This table lists the defect formation energy and density of states near the Fermi level of 10 point defects in crystals that contain nickel, calculated with PBEsol in SIESTA.

| crystal | crystal structure | defect | defect formation energy (eV) | DOS within 0.4 eV of the Fermi level (states/eV per atom) |
|---|---|---|---|---|
| CoNiCu4 | R-3m | Co-on-Ni antisite, cell of 24 atoms | 0.715 | 1.1 |
| TiCo2NiSi5 | Imm2 | B interstitial, cell of 37 atoms | 0.746 | 0.4 |
| CoNi2Si6 | Immm | Co-on-Ni antisite, cell of 36 atoms | −0.497 | 0.2 |
| FeCo4Ni3 | P-4m2 | Fe-on-Ni antisite (next to 4 Co, 4 Fe and 4 Ni), cell of 32 atoms | 0.234 | 1.0 |
| La2InNi2 | P4/mbm | In vacancy, cell of 29 atoms | 1.941 | 0.7 |
| NiO | rock salt | Ni vacancy, cell of 31 atoms | −2.471 | 0.9 |
| Al3Ni2Cu | P4mm | Cu-on-Al antisite (next to 8 Al, 1 Cu and 5 Ni), cell of 24 atoms | 0.712 | 0.4 |
| Al4NiCuW2 | P4/mmm | Ni-on-Cu antisite, cell of 32 atoms | −0.433 | 0.8 |
| In2Ni3S2 | R-3m | Ni-on-In antisite (6-fold site), cell of 28 atoms | 2.365 | 0.6 |
| CoNiSi4 | P4/mmm | Co-on-Ni antisite, cell of 24 atoms | −0.250 | 0.2 |

The Ni-on-In antisite in In2Ni3S2 comes out on top for defect formation energy with 2.365 eV, while the Ni vacancy in NiO sits at the bottom with −2.471 eV. In this table, the defect formation energy and the density of states near the Fermi level don't seem to be related in any clear way. The defect formation energy hardly tells the Co-on-Ni antisite in CoNiCu4 and the Cu-on-Al antisite in Al3Ni2Cu apart (0.715 eV against 0.712 eV). The density of states near the Fermi level does, with 1.1 states/eV per atom against 0.4 states/eV per atom.

The defects are neutral, and their energies are for atoms exchanged with the pure elements.